Density of states near the Fermi level and maximum zone-centre phonon frequency without LO shift for a set of crystals that contain gallium

The following table collects the calculated density of states near the Fermi level and maximum zone-centre phonon frequency without LO shift of 9 crystals that contain gallium. The calculations were carried out in the unnamed code at the r2SCAN level.

| crystal | structure | DOS within 0.2 eV of the Fermi level (states/eV per atom) | max. phonon at Γ, no LO shift (cm⁻¹) |
|---|---|---|---|
| GaInSe2 | P4/mmm | 0.374 | 154.7 |
| GaPt3 | Cu3Au type | 0.636 | 193.7 |
| Ga2Ni | P-3m1 | 0.403 | 244.4 |
| ZrGa2 | Cmcm | 0.537 | 251.3 |
| GaNiCu | P3m1 | 0.530 | 257.8 |
| GaIn3P4 | Cmmm | 0.506 | 290.2 |
| LiGa2 | fluorite | 0.344 | 425.9 |
| GaInAsN | P3m1 | 0.221 | 505.4 |
| Ga3BAs3N | Cm | 0.055 | 800.1 |

The maximum zone-centre phonon frequency without LO shift and the density of states near the Fermi level tend to move in opposite directions across the table. Of ZrGa2 and GaInSe2, it is ZrGa2 that has the higher maximum zone-centre phonon frequency without LO shift (251.3 cm⁻¹, against 154.7 cm⁻¹ for GaInSe2). Its density of states near the Fermi level, however, is higher: 0.537 states/eV per atom against 0.374 states/eV per atom. Likewise, GaNiCu has a higher maximum zone-centre phonon frequency without LO shift than Ga2Ni, at 257.8 cm⁻¹ compared with 244.4 cm⁻¹, but the density of states near the Fermi level of GaNiCu (0.530 states/eV per atom) is higher than that of Ga2Ni (0.403 states/eV per atom).